I ran PBEsol calculations in VASP for 14 crystals that contain indium and collected their mean nearest-neighbour distance, minimum direct gap and formation energy in the table below.

\begin{tabular}{lrrrr}
\hline
crystal & structure & mean nearest-neighbour distance (Å) & minimum direct gap (eV) & formation energy (eV/atom) \\
\hline
InB2N3 & C2/m & 1.557 & 0.2 & -0.438 \\
Al2In3BN6 & P31m & 1.817 & 0.8 & -0.436 \\
Ga3InO6 & R3 & 1.956 & 2.2 & -1.862 \\
ScAl2InN4 & I-4 & 1.958 & 2.8 & -1.150 \\
AlInCdO4 & R3m & 1.997 & 1.1 & -1.960 \\
AlIn5N6 & Cm & 2.063 & 0.2 & -0.238 \\
Sc2AlInN4 & I4/mmm & 2.144 & 0.8 & -1.231 \\
Zn2Al3InSe8 & C2 & 2.428 & 1.7 & -0.732 \\
Ga3In4As2P5 & R3m & 2.470 & 0.4 & -0.247 \\
Al2GaIn2As5 & Cm & 2.486 & 0.6 & -0.305 \\
ScInS3 & P6\_3/mmc & 2.524 & 1.0 & -1.122 \\
In8AsP7 & Fmm2 & 2.549 & 0.4 & -0.201 \\
In2CdSe4 & P-42m & 2.613 & 0.9 & -0.530 \\
InAgBr2 & R3m & 2.753 & 1.8 & -0.467 \\
\hline
\end{tabular}

As a rule in this table, a larger minimum direct gap goes together with a lower formation energy. One pair that does not fit is InAgBr2 (minimum direct gap 1.8 eV, formation energy -0.467 eV/atom) and Sc2AlInN4 (minimum direct gap 0.8 eV, formation energy -1.231 eV/atom). The minimum direct gap of InAgBr2 is larger, and still its formation energy is higher. Averaged over the 3 crystals that contain arsenic, the minimum direct gap is 0.5 eV. For the rest it is 1.2 eV.

I keep in mind that calculations like these say nothing about whether each crystal can be made, and some exist only on paper.